The formation energy and net spin moment per atom were calculated for 14 crystals that contain gold. The method is PBEsol. The program is SIESTA 5.4.2.

```
crystal     structure  formation energy (eV/atom)  net moment per atom (μB)
Mn2In8CuAu       P422                      0.0435                     0.503
MnAu        CsCl type                      0.0382                     2.038
CoAu2Sn       Heusler                      0.2538                     0.362
Cr4InAuTe8      F-43m                     -0.1116                     0.848
Cr4InAuS8       F-43m                     -0.7652                     0.847
Mn3Au3O8          R32                     -0.7834                     0.765
Fe2CoAu          Pmmm                      0.1146                     1.725
CrFeAuPt         Pmm2                     -0.0410                     0.000
Co3Au3Sb2        P4mm                      0.2273                     0.477
MnAuSb          I-4m2                      0.1926                     0.000
LaMnAu2        P4/mmm                     -0.3209                     1.042
InFe4AuSe8      F-43m                     -0.0961                     0.290
MnAu2Sn       Heusler                     -0.0117                     1.047
MnAu4            I4/m                     -0.0633                     0.820
```

In this table, the formation energy does not follow the net spin moment per atom in any clear way. For Cr4InAuTe8, the net spin moment per atom is 0.848 μB and the formation energy is -0.1116 eV/atom. For Cr4InAuS8, they are 0.847 μB and -0.7652 eV/atom. So the net spin moment per atom matches closely, but the formation energy clearly differs.